# Maximum gap near the Fermi level, change in volume per atom and substitution energy for a set of copper-doped crystals

This table holds the maximum gap near the Fermi level, change in volume per atom and substitution energy of 12 copper-doped crystals. All values were computed in the unnamed plane-wave code at the r2SCAN level.

\begin{tabular}{lrrrrr}
\hline
crystal & crystal structure & defect & max. gap near the Fermi level (eV) & change in volume (\%) & substitution energy (eV) \\
\hline
MgTiNi2Sb2 & I-42d & Cu-doped, cell of 24 atoms & 0.4 & 0.889 & 1.4 \\
MgWO4 & P2/c & Cu-doped, cell of 24 atoms & 1.6 & -0.183 & 5.3 \\
ScZnAlO4 & R3m & Cu-doped, −3\% biaxial strain in the (0001) plane, cell of 28 atoms & 2.6 & 0.206 & 2.6 \\
MgGeAs2 & I-42d & Cu-doped, cell of 40 atoms & 1.0 & -0.476 & 2.2 \\
PtS & P4\_2/m & Cu-doped, cell of 32 atoms & 0.2 & 0.013 & 0.7 \\
Pb7Te2S5 & C2/m & Cu-doped, cell of 28 atoms & 0.8 & -1.434 & 1.7 \\
NaCdSb & Pnma & Cu-doped, cell of 24 atoms & 0.5 & -2.999 & 0.9 \\
MgMoO4 & C2/m & Cu-doped, cell of 24 atoms & 1.8 & -0.705 & 5.3 \\
Ag2S3 & Fdd2 & Cu-doped, cell of 30 atoms & 1.4 & -6.094 & -0.2 \\
Zn2Cd2HgS5 & R3m & Cu-doped, cell of 40 atoms & 1.1 & -0.522 & 1.9 \\
BaNiO2 & Cmcm & Cu-doped, cell of 32 atoms & 0.4 & 0.336 & 0.8 \\
MgCd5Te6 & P3m1 & Cu-doped, cell of 36 atoms & 1.1 & -1.921 & 1.5 \\
\hline
\end{tabular}

Taking only the 4 crystals that contain oxygen, the mean substitution energy comes to 3.5 eV, against 1.3 eV for the remaining ones. As a tendency, the crystals with the higher substitution energies are also those with the larger maximum gaps near the Fermi level, with some exceptions. One case against the tendency: Cu-doped MgTiNi2Sb2 has a substitution energy of 1.4 eV and Cu-doped Ag2S3 one of −0.2 eV, but the maximum gap near the Fermi level of Cu-doped MgTiNi2Sb2 (0.4 eV) is smaller than that of Cu-doped Ag2S3 (1.4 eV).

All defects here are neutral. Their energies refer to atoms exchanged with the pure elements.